Density, volume per atom, band gap and formation energy for crystals that contain magnesium

For 9 crystals that contain magnesium I ran revPBE+D3 calculations in SIESTA. The table gives the resulting density, volume per atom, band gap and formation energy.

<table>
<tr><th>crystal</th><th>density (g/cm³)</th><th>volume per atom (Å³)</th><th>band gap (eV)</th><th>formation energy (eV/atom)</th></tr>
<tr><td>MgSiO3 (R32)</td><td>3.732</td><td>8.933</td><td>4.8</td><td>-2.627</td></tr>
<tr><td>MgZnSi2O6 (R3)</td><td>4.447</td><td>9.031</td><td>4.0</td><td>-2.362</td></tr>
<tr><td>MgCdI4 (P2_1/m)</td><td>4.413</td><td>40.413</td><td>2.6</td><td>-1.138</td></tr>
<tr><td>Mg2CdHgI8 (Pm)</td><td>4.723</td><td>40.343</td><td>2.1</td><td>-1.076</td></tr>
<tr><td>Mg6ZnCdO8 (Cmmm)</td><td>4.583</td><td>10.228</td><td>1.9</td><td>-2.333</td></tr>
<tr><td>Mg6ZnCdS8 (Cmmm)</td><td>3.329</td><td>18.086</td><td>1.2</td><td>-1.416</td></tr>
<tr><td>MgZn2Te2Se (P3m1)</td><td>4.756</td><td>28.471</td><td>0.8</td><td>-0.559</td></tr>
<tr><td>MgCd2Te2Se (P3m1)</td><td>5.039</td><td>32.036</td><td>0.7</td><td>-0.592</td></tr>
<tr><td>MgHg2Te2Se (P3m1)</td><td>6.507</td><td>32.312</td><td>0.0</td><td>-0.394</td></tr>
</table>

Where the band gap is larger, the formation energy is mostly lower. One exception: MgCdI4 has a larger band gap than Mg6ZnCdO8, 2.6 eV against 1.9 eV, but its formation energy is higher, -1.138 eV/atom against -2.333 eV/atom. MgSiO3 has the largest band gap in the table, 4.8 eV. MgHg2Te2Se has the smallest, 0.0 eV. revPBE+D3 tends to give band gaps below the measured values.